For 10 sheets that contain selenium, the table reports the mean nearest-neighbour distance and minimum direct gap, computed at the revPBE level in GPAW.

| crystal | mean nearest-neighbour distance (Å) | minimum direct gap (eV) |
|---|---|---|
| MoSe2 | 2.5507 | 1.39 |
| ZnAl2Se4 | 2.4306 | 1.20 |
| ScBiTeSe2 | 2.8739 | 0.83 |
| WSe2 | 2.5568 | 1.50 |
| WMoSe4 | 2.5522 | 1.41 |
| SnSeS | 2.7100 | 0.59 |
| ScAsTeSe2 | 2.7689 | 0.30 |
| SnSe2 | 2.7568 | 1.15 |
| ScSbTeSe2 | 2.8428 | 0.66 |
| ZrSeS | 2.6444 | 1.18 |

In general, a larger mean nearest-neighbour distance is accompanied by a smaller minimum direct gap, with some exceptions. WSe2 and ZnAl2Se4 run against the tendency: with a mean nearest-neighbour distance of 2.5568 Å against 2.4306 Å, WSe2 has the larger mean nearest-neighbour distance, whereas its minimum direct gap, 1.50 eV against 1.20 eV, is larger.

A second departure from the tendency appears in the comparison of ScBiTeSe2 with SnSeS. Here ScBiTeSe2 has the larger mean nearest-neighbour distance (2.8739 Å versus 2.7100 Å), whereas its minimum direct gap, 0.83 eV, is larger than the 0.59 eV computed for SnSeS. A similar mean nearest-neighbour distance does not imply a similar minimum direct gap: ScAsTeSe2 (2.7689 Å, 0.30 eV) and SnSe2 (2.7568 Å, 1.15 eV) are an example.